Table contents: ionisation energy, electron affinity and minimum direct gap of 11 films that contain aluminium, from r2SCAN calculations performed with GPAW. All structures had been relaxed with PBEsol prior to these calculations.

<table>
<tr><th>crystal</th><th>crystal structure</th><th>film</th><th>ionisation energy (eV)</th><th>electron affinity (eV)</th><th>minimum direct gap (eV)</th></tr>
<tr><td>AlIn2SbAs2(010)</td><td>Imm2</td><td>8.7 Å</td><td>4.910</td><td>4.0</td><td>1.1</td></tr>
<tr><td>AlGaCu2O4(10-10)</td><td>P-3m1</td><td>10.1 Å</td><td>4.981</td><td>3.8</td><td>1.8</td></tr>
<tr><td>AlGaS3(100)</td><td>C2/m</td><td>22.7 Å</td><td>6.461</td><td>5.3</td><td>1.2</td></tr>
<tr><td>AlGa2As2P(010)</td><td>Imm2</td><td>17.8 Å</td><td>5.448</td><td>4.3</td><td>1.8</td></tr>
<tr><td>Al2GaAs3(010)</td><td>Imm2</td><td>6.0 Å</td><td>5.408</td><td>4.9</td><td>1.0</td></tr>
<tr><td>Al2Ga3AsP4(010)</td><td>Cm</td><td>3.9 Å</td><td>5.929</td><td>3.7</td><td>2.4</td></tr>
<tr><td>AlGaPN(11-20)</td><td>P3m1</td><td>6.9 Å</td><td>5.476</td><td>3.5</td><td>2.0</td></tr>
<tr><td>LiAlH4(110)</td><td>P-43m</td><td>11.3 Å</td><td>7.457</td><td>3.1</td><td>4.4</td></tr>
<tr><td>Al3GaO6(11-20)</td><td>R-3</td><td>9.7 Å</td><td>7.746</td><td>3.9</td><td>3.8</td></tr>
<tr><td>Al2GaP3(100)</td><td>I-4m2</td><td>5.8 Å</td><td>5.796</td><td>5.1</td><td>0.9</td></tr>
<tr><td>Al2GaInP4(010)</td><td>Cm</td><td>5.9 Å</td><td>5.719</td><td>5.0</td><td>0.8</td></tr>
</table>

Among the listed crystals, electron affinity is largest for AlGaS3(100) (5.3 eV) and smallest for LiAlH4(110) (3.1 eV). A larger electron affinity is mostly accompanied by a smaller minimum direct gap. Compared with Al2GaAs3(010), AlGaS3(100) has a larger electron affinity (5.3 eV against 4.9 eV), while its minimum direct gap is larger (1.2 eV against 1.0 eV).